A comparison of minimum direct gap and effective electron mass across crystals of space group P3m1

The table below lists the minimum direct gap and effective electron mass of 9 crystals of space group P3m1, as calculated with LAK in VASP. Relaxation of the crystal structures was carried out in advance with PBEsol. The column of mean atomic mass is obtained from the formula of each crystal rather than from the calculations.

| crystal | mean atomic mass (u) | minimum direct gap (eV) | electron mass (mₑ) |
|---|---|---|---|
| Al4Ga2P5N | 34.7 | 0.5 | 0.21 |
| AlGa2AsP2 | 50.5 | 2.2 | 0.42 |
| ZnCd5SeS5 | 72.2 | 1.7 | 0.18 |
| Cd6TeS5 | 80.2 | 0.3 | 0.15 |
| Zn3Be3Se5S | 54.2 | 3.2 | 0.30 |
| MgCd5SeS5 | 68.8 | 1.9 | 0.20 |
| Al2GaInN4 | 36.8 | 2.0 | 0.26 |
| YAlN2 | 36.0 | 3.2 | 0.35 |
| ScGaInN3 | 45.3 | 2.6 | 0.48 |

As a rule, though with some exceptions, the crystals with a larger minimum direct gap are also those with a larger effective electron mass. Zn3Be3Se5S departs from this trend. Its minimum direct gap is larger than that of AlGa2AsP2 (3.2 eV against 2.2 eV), yet its effective electron mass is smaller (0.30 mₑ against 0.42 mₑ).

A mean effective electron mass of 0.18 mₑ is found for the 3 crystals that contain cadmium, as against 0.34 mₑ for the rest of the table. Of the crystals listed, ScGaInN3 has the largest effective electron mass, at 0.48 mₑ, and Cd6TeS5 the smallest effective electron mass, at 0.15 mₑ.